Using SevenNet 0.13.0 with SevenNet-0, we computed elastic constant C11 and density for 14 crystals of space group R-3m. The values follow.

```
crystal     C11 (GPa)  density (g/cm³)
Al4AsP3        188.54            3.429
KSbO2          103.78            4.718
Ba2IN           52.39            5.325
Ni4PtSi10      175.91            5.673
YScTe2          92.42            5.873
ScHgF4          91.91            6.042
In2PTe          76.52            6.199
TiCo2RuSi4     299.94            6.286
Y3InN4         239.99            6.305
YGaN2          249.75            6.331
ZnCd4O5        188.70            7.635
HfVO4          361.93            8.099
TaVCN          320.37           10.665
Ta3Mo2         271.10           14.171
```

With 14.171 g/cm³, Ta3Mo2 tops the table in density. At the bottom is Al4AsP3, with 3.429 g/cm³. Crystals whose density is higher tend to have a higher elastic constant C11 as well. This does not hold for In2PTe and Al4AsP3. Although In2PTe has the higher density (6.199 g/cm³ against 3.429 g/cm³), its elastic constant C11 of 76.52 GPa is lower than the 188.54 GPa of Al4AsP3. Although In2PTe and Y3InN4 nearly match in density (6.199 g/cm³ against 6.305 g/cm³), their elastic constants C11 are clearly apart, 76.52 GPa against 239.99 GPa.